The table below lists the ionisation energy, electron affinity and band gap of 7 films that contain selenium, all calculated at the PBE0@PBE level with GPAW 26.7.0. Before these calculations, the structures were relaxed using r2SCAN.

| crystal | crystal structure | film | ionisation energy (eV) | electron affinity (eV) | band gap (eV) |
|---|---|---|---|---|---|
| BaSe(001) | rock salt | 16.7 Å | 5.2 | 1.8 | 3.488 |
| Mg5Te3Se2(100) | C2/m | 9.2 Å | 6.1 | 3.1 | 3.018 |
| SrSe(110) | rock salt | 11.0 Å | 5.0 | 1.8 | 3.255 |
| Lu2Se3(010) | Immm | 8.3 Å | 6.4 | 3.2 | 3.153 |
| TlAgSe(010) | Pnma | 9.2 Å | 5.7 | 3.2 | 2.519 |
| Pb3Se2S(010) | Immm | 6.0 Å | 5.2 | 2.5 | 2.682 |
| Rb2Se(110) | antifluorite | 5.7 Å | 4.2 | 1.1 | 3.080 |

The extremes of ionisation energy are found in Lu2Se3(010) (6.4 eV) and Rb2Se(110) (4.2 eV). There is a general tendency for the electron affinity to be larger in those crystals whose ionisation energy is higher. Compare Mg5Te3Se2(100) with TlAgSe(010). With 6.1 eV against 5.7 eV, Mg5Te3Se2(100) has a higher ionisation energy, yet its electron affinity of 3.1 eV is smaller than the 3.2 eV of TlAgSe(010).